**Worked example: minimum optical phonon frequency and mean nearest-neighbour distance of crystals of space group I4/mmm**

The minimum optical phonon frequency and mean nearest-neighbour distance of 10 crystals of space group I4/mmm appear in the table that follows. They come from calculations with EAM, carried out in LAMMPS. Unlike the other columns, the mean atomic mass needs no calculation beyond the formula itself.

```
crystal    min. optical phonon at Γ (cm⁻¹)  mean nearest-neighbour distance (Å)  mean atomic mass (u)
TaW5Mo2                              118.6                                 2.75                   162
Fe12PdPt3                             71.1                                 2.57                    85
Fe4Pt                                122.8                                 2.46                    84
TaAl3                                111.5                                 2.73                    65
Ta2Mo3                                91.3                                 2.76                   130
Fe4Ni                                187.3                                 2.45                    56
Pt3W                                  84.9                                 2.82                   192
Ti3Co4                               102.9                                 2.53                    54
Fe4Pd                                136.2                                 2.49                    66
TaPd8                                 99.1                                 2.76                   115
```

As a general tendency, where the mean nearest-neighbour distance is larger, the minimum optical phonon frequency is lower. Compare TaPd8 with Fe12PdPt3. The mean nearest-neighbour distance of TaPd8 is larger (2.76 Å against 2.57 Å), while its minimum optical phonon frequency is higher (99.1 cm⁻¹ against 71.1 cm⁻¹).

A near match in mean nearest-neighbour distance between Fe4Pt and Fe4Ni (2.46 Å against 2.45 Å) does not carry over to the minimum optical phonon frequency, which is 122.8 cm⁻¹ for Fe4Pt and 187.3 cm⁻¹ for Fe4Ni. Splitting the table, the mean minimum optical phonon frequency is 92.9 cm⁻¹ for the 3 crystals that contain platinum and 121.0 cm⁻¹ for the remaining ones.